Gathered in the table are 14 point defects in crystals that contain mercury, together with their distance to the site's neighbours and change in volume per atom as calculated with CP2K 2026.2 using LDA.

```json
[
  {"crystal": "HgCN2", "crystal structure": "P2_1/c", "defect": "Cd-doped, cell of 32 atoms", "mean distance to neighbours (Å)": 2.22, "change in volume (%)": -1.88},
  {"crystal": "CdHg2Te3", "crystal structure": "Imm2", "defect": "Zn-doped, cell of 30 atoms", "mean distance to neighbours (Å)": 2.63, "change in volume (%)": -1.38},
  {"crystal": "Zn3Hg3Te5S", "crystal structure": "P3m1", "defect": "16.7% Cu", "mean distance to neighbours (Å)": 2.57, "change in volume (%)": -1.24},
  {"crystal": "Cu2HgGeS4", "crystal structure": "Pmn2_1", "defect": "Si-doped, cell of 32 atoms", "mean distance to neighbours (Å)": 2.14, "change in volume (%)": -0.85},
  {"crystal": "MgHgS2", "crystal structure": "R3m", "defect": "Al-doped, +1.5% biaxial strain in the (0001) plane, cell of 28 atoms", "mean distance to neighbours (Å)": 2.27, "change in volume (%)": -0.77},
  {"crystal": "CdHgTeS", "crystal structure": "P3m1", "defect": "11.1% V, +0.8% biaxial strain in the (0001) plane", "mean distance to neighbours (Å)": 2.51, "change in volume (%)": -0.59},
  {"crystal": "HgZnTe2", "crystal structure": "P3m1", "defect": "Sb-doped, cell of 36 atoms", "mean distance to neighbours (Å)": 2.59, "change in volume (%)": -0.55},
  {"crystal": "CdHg3Se4", "crystal structure": "P-42m", "defect": "Mg-doped, −0.5% biaxial strain in the (001) plane, cell of 32 atoms", "mean distance to neighbours (Å)": 2.58, "change in volume (%)": -0.43},
  {"crystal": "HgS", "crystal structure": "zinc blende", "defect": "As-doped, cell of 54 atoms", "mean distance to neighbours (Å)": 2.48, "change in volume (%)": 0.46},
  {"crystal": "Zn3HgS4", "crystal structure": "Pm", "defect": "8.33% Al, +2% biaxial strain in the (010) plane", "mean distance to neighbours (Å)": 2.31, "change in volume (%)": 0.61},
  {"crystal": "CdHgSeS", "crystal structure": "P3m1", "defect": "Sb-doped, cell of 36 atoms", "mean distance to neighbours (Å)": 2.70, "change in volume (%)": 0.91},
  {"crystal": "CdHg4Te5", "crystal structure": "I-4m2", "defect": "12.5% In", "mean distance to neighbours (Å)": 2.85, "change in volume (%)": 1.46},
  {"crystal": "Ti2HgSn", "crystal structure": "Pmmm", "defect": "25% Bi", "mean distance to neighbours (Å)": 2.98, "change in volume (%)": 1.81},
  {"crystal": "CdHg2Te2Se", "crystal structure": "P3m1", "defect": "Br-doped, cell of 24 atoms", "mean distance to neighbours (Å)": 2.94, "change in volume (%)": 2.38}
]
```

- On the whole, the distance to the site's neighbours and the change in volume per atom rise together: where the distance to the site's neighbours is larger, the change in volume per atom is usually larger too.
- One pair that goes against it is Zn-doped CdHg2Te3 and Zn3HgS4 with 8.33% Al. Although Zn-doped CdHg2Te3 has the larger distance to the site's neighbours, 2.63 Å compared with 2.31 Å, its change in volume per atom of -1.38 % is smaller than the 0.61 % of Zn3HgS4 with 8.33% Al.
- Of the crystals in the table, Br-doped CdHg2Te2Se has the largest change in volume per atom, at 2.38 %, while Cd-doped HgCN2 has the smallest, at -1.88 %.
- Those 3 crystals in the table that contain selenium show a mean change in volume per atom of 0.95 %, the rest one of -0.27 %.